## Distance to the site's neighbours and change in volume per atom of point defects in crystals that contain phosphorus

For 13 point defects in crystals that contain phosphorus, the table gives the distance to the site's neighbours and change in volume per atom that PBE calculations in the unnamed code yield.

```
crystal      crystal structure                                                               defect  mean distance to neighbours (Å)  change in volume (%)
Sr2Cu6P5                I4/mmm                                           Cl-doped, cell of 26 atoms                            2.842                   6.5
In4SbAs2P                 Amm2                                                             12.5% Sn                            2.811                   1.3
Li2AuP                P6_3/mmc                                           Zn-doped, cell of 32 atoms                            2.749                   0.3
Ga2In2AsP3                Cmm2                                            S-doped, cell of 32 atoms                            2.575                   0.4
TaNb3AsP3                 Pmm2                                                              16.7% S                            2.548                  -0.3
Ga4In3As2P5                 Cm                                            S-doped, cell of 28 atoms                            2.548                   0.5
NbP                     I4_1md                                           Ta-doped, cell of 36 atoms                            2.545                   0.0
Mn2P                     P-62m                                            S-doped, cell of 27 atoms                            2.435                   0.4
AlIn3P3N                  Amm2                                                             16.7% Ge                            2.350                   0.3
Nb4PC2S                  P-6m2  B-doped, +2.4% biaxial strain in the (0001) plane, cell of 32 atoms                            2.289                   0.2
Ca2Be4As3P                  Cm                                           Si-doped, cell of 50 atoms                            2.278                  -0.2
In2PO5                     P-1                                            F-doped, cell of 32 atoms                            1.641                   6.0
LaPO4                 I4_1/amd                                            N-doped, cell of 36 atoms                            1.639                   0.6
```

The change in volume per atom ranges from -0.3 % for TaNb3AsP3 with 16.7% S to 6.5 % for Cl-doped Sr2Cu6P5. We find no clear pattern between the distance to the site's neighbours and the change in volume per atom in these crystals. With 1.641 Å and 1.639 Å, F-doped In2PO5 and N-doped LaPO4 almost match in distance to the site's neighbours, yet they reach a change in volume per atom of 6.0 % and 0.6 %.